The table lists defect formation energy, maximum shift of a host atom and outward shift of the neighbours for 9 oxygen vacancies in crystals that contain oxygen. We compute every value with PBEsol, running VASP 6.6.1.

| crystal | crystal structure | defect | defect formation energy (eV) | max. shift of a host atom (Å) | mean outward shift of neighbours (Å) |
|---|---|---|---|---|---|
| HfTi3O8 | C2/m | O vacancy (site 3 of 3), cell of 35 atoms | 4.878 | 0.339 | 0.28 |
| Ta2NbSbO10 | Cm | O vacancy (site 5 of 8), cell of 27 atoms | 2.057 | 2.478 | 0.00 |
| ZrHf2TiO8 | Cmmm | O vacancy (next to 2 Hf and 1 Ti), cell of 23 atoms | 6.733 | 0.161 | −0.05 |
| Hf2SiSnO8 | Immm | O vacancy (next to 2 Hf and 1 Sn), cell of 35 atoms | 4.401 | 0.477 | −0.06 |
| VCr2O4 | spinel | O vacancy, cell of 27 atoms | 5.106 | 0.135 | −0.07 |
| NbGaO4 | Pmc2_1 | O vacancy (site 2 of 4), cell of 23 atoms | 5.782 | 0.291 | −0.10 |
| MgZn2O3 | Cmc2_1 | O vacancy (site 2 of 3), cell of 23 atoms | 4.799 | 0.281 | −0.11 |
| LiBO2 | I-42d | O vacancy, cell of 31 atoms | 6.895 | 0.167 | −0.14 |
| Al2SiO5 | Pnma | O vacancy (next to 1 Al and 1 Si), cell of 31 atoms | 5.620 | 0.293 | −0.28 |

- If we scan the maximum shift of a host atom column, the O vacancy in Ta2NbSbO10 comes out on top and the O vacancy in VCr2O4 ends up at the bottom.
- When the defect formation energy goes up, the maximum shift of a host atom mostly goes down.
- Take the O vacancy in NbGaO4 and the O vacancy in VCr2O4. The defect formation energy of the O vacancy in NbGaO4 is higher, 5.782 eV against 5.106 eV, but its maximum shift of a host atom, 0.291 Å, is larger than that of the O vacancy in VCr2O4, 0.135 Å.
- Another pair that doesn't fit is the O vacancy in Al2SiO5 and the O vacancy in MgZn2O3. If you put their numbers side by side, the defect formation energy is 5.620 eV for the O vacancy in Al2SiO5 and 4.799 eV for the O vacancy in MgZn2O3, so the O vacancy in Al2SiO5 has the higher defect formation energy. The maximum shift of a host atom, though, is 0.293 Å for the O vacancy in Al2SiO5 and 0.281 Å for the O vacancy in MgZn2O3, which makes it larger for the O vacancy in Al2SiO5.

The defect energies we give are for neutral defects, with atoms exchanged with the pure elements.